# Calculated distance to the site's neighbours and change in volume per atom for point defects in crystals that contain germanium

We calculated distance to the site's neighbours and change in volume per atom for 15 point defects in crystals that contain germanium with SevenNet-l3i5, running SevenNet. The values follow.

| crystal | crystal structure | defect | mean distance to neighbours (Å) | change in volume (%) |
|---|---|---|---|---|
| CdGeO3 | R-3 | 12.5% Sb | 2.427 | 1.740 |
| GeSe2 | I-42d | S-doped, cell of 48 atoms | 2.271 | −0.491 |
| LaIr3Ge2 | P6/mmm | Lu-doped, cell of 36 atoms | 3.400 | −0.718 |
| SiGeSn2O8 | Imm2 | 16.7% Bi | 2.181 | 2.243 |
| GeO2 | P3_221 | 11.1% Al | 1.764 | 0.691 |
| Ge2N2O | Cmc2_1 | F-doped, cell of 30 atoms | 2.006 | 3.073 |
| Fe3Ge | P6_3/mmc | Ni-doped, cell of 24 atoms | 2.575 | −0.162 |
| SiGe4SnN8 | I-4 | Al-doped, cell of 28 atoms | 1.888 | 0.405 |
| Ge7Sn | Amm2 | 7.14% As | 2.575 | 1.141 |
| Si5Ge3SnC3 | P3m1 | 6.67% Al | 1.983 | −0.346 |
| Si2Ge3Sn | P3m1 | Bi-doped, cell of 24 atoms | 2.697 | 3.261 |
| ZnAg2GeTe4 | I-4 | Ga-doped, cell of 32 atoms | 2.658 | −0.074 |
| Si3Ge2 | C2/m | Ga-doped, cell of 30 atoms | 2.450 | 0.406 |
| HfGeO4 | Cmmm | Ag-doped, cell of 24 atoms | 2.160 | 3.119 |
| Ge2SiN4 | I-42d | Ga-doped, cell of 28 atoms | 1.934 | 0.900 |

The largest distance to the site's neighbours is that of Lu-doped LaIr3Ge2, at 3.400 Å, and the smallest is that of GeO2 with 11.1% Al, at 1.764 Å. Knowing the change in volume per atom of a crystal here says little about its distance to the site's neighbours. Averaged over the 3 crystals that contain nitrogen, the distance to the site's neighbours is 1.943 Å, against 2.428 Å for the rest.